Here we give the mean nearest-neighbour distance and density for 9 crystals of space group P-4m2. These are calculated values, obtained with AM05 in SIESTA. Unlike the other columns, the mean atomic mass comes from the formula alone, not from the calculations.

```
crystal	mean nearest-neighbour distance (Å)	density (g/cm³)	mean atomic mass (u)
HgPbS2	2.633	6.5	118.0
Ge3Sn	2.551	5.3	84.1
Ge3C	2.177	5.5	57.5
AlBP2	2.122	2.6	24.9
YTaO4	2.096	8.2	55.6
ZrHfO4	2.068	8.4	55.6
ZnCdO2	2.032	6.3	52.4
MgZnO2	1.982	4.2	30.4
HfTiO4	1.977	7.8	48.4
```

At the two ends of the mean nearest-neighbour distance range stand HgPbS2, at the top with 2.633 Å, and HfTiO4, at the bottom with 1.977 Å. Sorting the table by mean atomic mass shows the mean nearest-neighbour distance mostly increasing along with it. The trend has exceptions. ZnCdO2 has a higher mean atomic mass than AlBP2 (52.4 u against 24.9 u), yet its mean nearest-neighbour distance, 2.032 Å, is smaller than that of AlBP2, 2.122 Å.